This table gives calculated mean nearest-neighbour distance, band gap and density of 9 crystals that contain bromine. The calculations were done with PBEsol in VASP.

| crystal | mean nearest-neighbour distance (Å) | band gap (eV) | density (g/cm³) |
|---|---|---|---|
| LiBr (CsCl type) | 2.999 | 3.069 | 3.47 |
| CsSnI2Br (Pmmm) | 3.232 | 1.336 | 4.59 |
| NaBrF6 (R-3) | 1.990 | 3.592 | 3.34 |
| Mn2PBr (R-3m) | 2.419 | 0.000 | 5.63 |
| CsKAgBiI2Br4 (I-4m2) | 3.033 | 0.838 | 4.75 |
| MgHgAsBr (R3m) | 2.563 | 0.000 | 5.26 |
| RbBr (zinc blende) | 3.311 | 4.159 | 2.46 |
| CsK3Br4 (Pm-3m) | 3.390 | 3.996 | 3.04 |
| MgSnPbBr6 (P312) | 2.758 | 1.721 | 4.92 |

The density ranges from 2.46 g/cm³ for RbBr to 5.63 g/cm³ for Mn2PBr. For most crystals, the larger the band gap, the lower the density. Compare MgSnPbBr6 and CsSnI2Br. With 1.721 eV, the band gap of MgSnPbBr6 is larger than the 1.336 eV of CsSnI2Br, yet its density, 4.92 g/cm³, is higher than 4.59 g/cm³.